Calculations with PET-MAD-S 1.6 in UPET 0.3.1 give the Young's modulus, Debye temperature and bulk modulus of the 11 crystals that contain aluminium shown in the table.

```
crystal         structure  Young's modulus (GPa)  elastic Debye temperature (K)  bulk modulus (GPa)
AlPtMo6             P-4m2                 291.35                         434.84                 210
AlIrMo6             P-4m2                 273.46                         421.57                 197
Al2CS                 R3m                 165.28                         670.21                  98
Al5GaIn2As5N3          Pm                 121.79                         396.44                  90
Al4SbP3             P-43m                 102.01                         433.59                  68
Al4GaAs5              I-4                 100.02                         367.75                  67
Al2Ga2SbAsP2           Pm                  97.18                         358.20                  67
Al3Ag          Cu3Au type                  95.59                         358.94                  95
AlGaIn3As2P3           Cm                  87.54                         310.58                  65
TiAl5               P-3m1                  63.87                         361.66                  88
AlS                  Pnnm                  55.67                         374.59                  38
```

A higher Young's modulus tends to go with a higher bulk modulus. The tendency does not hold for Al4SbP3 and Al3Ag: the Young's modulus of Al4SbP3 is higher (102.01 GPa against 95.59 GPa), while its bulk modulus is lower (68 GPa against 95 GPa). The tendency likewise fails for Al4GaAs5 and TiAl5, since Al4GaAs5 combines the higher Young's modulus, 100.02 GPa against 63.87 GPa, with a lower bulk modulus, 67 GPa against 88 GPa. AlS has the lowest bulk modulus (38 GPa), and AlPtMo6 the highest (210 GPa).